**The change in volume per atom, density of states near the Fermi level and distance to the site's neighbours of point defects in crystals that contain silicon**

The change in volume per atom, density of states near the Fermi level and distance to the site's neighbours of 12 point defects in crystals that contain silicon are given in the table below. None of these values is measured: each was calculated with PBEsol in VASP.

| crystal | crystal structure | defect | change in volume (%) | DOS within 0.4 eV of the Fermi level (states/eV per atom) | mean distance to neighbours (Å) |
|---|---|---|---|---|---|
| NiSi2 | fluorite | 12.5% Cu | 1.7 | 0.304 | 2.387 |
| CoSi2 | fluorite | Sb-doped, cell of 24 atoms | 3.3 | 0.319 | 2.399 |
| Si3Ge2Sn2C3 | P3m1 | 25% Al | 0.1 | 0.121 | 2.427 |
| WMoSi4 | I4_1/amd | Cr-doped, cell of 24 atoms | −1.3 | 0.138 | 2.561 |
| PdPtSi2 | Pmn2_1 | 12.5% Co | −1.4 | 0.258 | 2.570 |
| Ir4Si3Ge | Pmc2_1 | 8.33% As | 0.9 | 0.391 | 2.600 |
| Cr3Si | Pm-3n | Ti-doped, cell of 32 atoms | 1.1 | 0.659 | 2.625 |
| CoCuSi4 | R-3m | Ge-doped, +4.5% biaxial strain in the (0001) plane, cell of 24 atoms | 0.4 | 0.343 | 2.643 |
| PdPt3Si3Ge | Pm | 16.7% Al | 0.3 | 0.239 | 2.649 |
| Pt2SiGe | P2_1/m | 6.25% Zn | 0.3 | 0.288 | 2.723 |
| TiSi | Cmmm | 12.5% Ge, +1.2% biaxial strain in the (100) plane | 0.7 | 0.599 | 2.760 |
| HfTi3Si8 | Amm2 | Ge-doped, cell of 36 atoms | 0.5 | 0.284 | 2.795 |

Looking at the density of states near the Fermi level, the two ends of the range are Ti-doped Cr3Si at 0.659 states/eV per atom and Si3Ge2Sn2C3 with 25% Al at 0.121 states/eV per atom. On the whole, crystals with a higher density of states near the Fermi level also have a larger change in volume per atom, although the pattern is not perfect. TiSi with 12.5% Ge and NiSi2 with 12.5% Cu are a case where the tendency fails, since TiSi with 12.5% Ge has the higher density of states near the Fermi level (0.599 states/eV per atom compared with 0.304 states/eV per atom) but a change in volume per atom that is smaller (0.7 % compared with 1.7 %).